This table lists 12 crystals that contain arsenic together with their longitudinal speed of sound and minimum optical phonon frequency, each computed with LDA as implemented in GPAW 26.7.0.

| crystal | longitudinal speed of sound (km/s) | min. optical phonon at Γ (cm⁻¹) |
|---|---|---|
| Al3SbAs2 (P3m1) | 5.4 | 51.58 |
| In3AsP2 (Imm2) | 4.6 | 57.55 |
| GaB2SbAs2 (I-4m2) | 6.0 | 86.54 |
| AlInAs2 (R3m) | 4.8 | 54.24 |
| Al3AsP2 (Imm2) | 7.1 | 107.48 |
| NaSnAs (P6_3mc) | 3.5 | 35.46 |
| GaAlAs2 (P-4m2) | 5.4 | 83.31 |
| AlAs (wurtzite) | 5.8 | 68.04 |
| AlIn2SbAs2 (P3m1) | 4.2 | 34.55 |
| In2BAsP2 (I-4m2) | 5.1 | 45.84 |
| GaB2SbAs2 (P3m1) | 5.9 | 66.41 |
| ZrRhAs (half-Heusler) | 5.6 | 199.11 |

Across the table, the longitudinal speed of sound spans from 3.5 km/s in NaSnAs up to 7.1 km/s in Al3AsP2. On the whole, the data show a positive tendency, with a higher longitudinal speed of sound mostly found alongside a higher minimum optical phonon frequency. Comparing In3AsP2 with Al3SbAs2 illustrates a departure from the trend. With a minimum optical phonon frequency of 57.55 cm⁻¹ against 51.58 cm⁻¹, In3AsP2 might be expected to follow the pattern, yet its longitudinal speed of sound of 4.6 km/s is lower than the 5.4 km/s found for Al3SbAs2. Among the 4 crystals that contain indium, the mean longitudinal speed of sound is 4.7 km/s. The remaining crystals have a mean of 5.6 km/s.